# Densities of states near the Fermi level of crystals that contain arsenic

Calculation setup: r2SCAN, code VASP 6.6.1. The table gives densities of states near the Fermi level for 11 crystals that contain arsenic. The structures had been relaxed with LDA beforehand. Mean atomic mass comes from the formula alone, not from the calculations.

| crystal | structure | mean atomic mass (u) | DOS within 0.2 eV of the Fermi level (states/eV per atom) |
|---|---|---|---|
| V6AsN2 | P312 | 45.4 | 0.662 |
| CoWAs | P4/nmm | 105.9 | 0.516 |
| NbMoAs2 | Imm2 | 84.7 | 0.468 |
| LiAlPbAs2 | Pmmm | 78.2 | 0.456 |
| NiAs2 | Pnnm | 69.5 | 0.363 |
| CsSn4As3 | P4/mmm | 104.1 | 0.285 |
| CsPb4As3 | P4/mmm | 148.3 | 0.269 |
| InPd2As | Pmn2_1 | 100.6 | 0.263 |
| Cu3AsSe4 | I-42m | 72.7 | 0.258 |
| In4Sb2AsN | R3m | 99.0 | 0.176 |
| Al2GaAsN2 | I-4m2 | 37.8 | 0.116 |

Knowing the mean atomic mass of a crystal here tells you little about its density of states near the Fermi level.